### Calculated maximum zone-centre phonon frequency without LO shift, Debye temperature, density and bulk modulus for crystals that contain zinc

The table below lists the maximum zone-centre phonon frequency without LO shift, Debye temperature, density and bulk modulus of 9 crystals that contain zinc, calculated with PBE in VASP.

| crystal | structure | max. phonon at Γ, no LO shift (cm⁻¹) | elastic Debye temperature (K) | density (g/cm³) | bulk modulus (GPa) |
|---|---|---|---|---|---|
| ZnCd2TeSe2 | P3m1 | 205 | 192.72 | 5.4 | 44.5 |
| Mg3ZnSe4 | Pm-3m | 214 | 354.07 | 4.6 | 63.2 |
| TiZn3 | Cu3Au type | 249 | 339.45 | 6.7 | 99.2 |
| Zn3HgS4 | P3m1 | 321 | 273.60 | 5.0 | 62.8 |
| Zn2PbN2 | P-3m1 | 347 | 330.81 | 8.5 | 109.2 |
| MgZnCdO3 | Imm2 | 531 | 355.74 | 5.0 | 111.3 |
| Mg3Zn2O5 | C2/m | 541 | 667.32 | 4.8 | 157.0 |
| Mg3ZnO4 | R-3m | 634 | 727.00 | 4.3 | 155.4 |
| HfZnO3 | R3c | 736 | 447.96 | 8.2 | 164.3 |

- On the whole, the bulk modulus follows the Debye temperature. Where the Debye temperature is higher, the bulk modulus is usually higher too.
- Not every pair follows it, however. For Mg3ZnSe4 the Debye temperature is 354.07 K and for Zn2PbN2 it is 330.81 K, so Mg3ZnSe4 has the higher Debye temperature, but its bulk modulus of 63.2 GPa is lower than the 109.2 GPa found for Zn2PbN2.
- Although Mg3ZnSe4 and MgZnCdO3 are almost equal in Debye temperature (354.07 K and 355.74 K), they differ markedly in bulk modulus (63.2 GPa and 111.3 GPa).
- Taking only the 4 crystals that contain oxygen, the Debye temperature averages 549.50 K, whereas the others average 298.13 K.
- The highest Debye temperature in the set belongs to Mg3ZnO4 (727.00 K), and the lowest belongs to ZnCd2TeSe2 (192.72 K).